The table lists the lattice parameter b and maximum atomic spin moment of 7 crystals of space group Pmmm. I calculated all values with LDA in GPAW 26.7.0.

```
crystal	b (Å)	max. spin moment of an atom (μB)
MnFeNi4Pt2	3.607	3.1
MnFeCo3Pd3	3.643	2.8
FeNi4PdPt2	3.669	2.7
MgCoO2	2.969	2.2
TaCoNiIr	3.650	0.3
NbCoNiIr	3.650	0.3
TiCoNiIr	3.634	0.2
```

There is no clear trend linking the maximum atomic spin moment to the lattice parameter b in these results. At the top of the maximum atomic spin moment range is MnFeNi4Pt2 with 3.1 μB, and at the bottom is TiCoNiIr with 0.2 μB.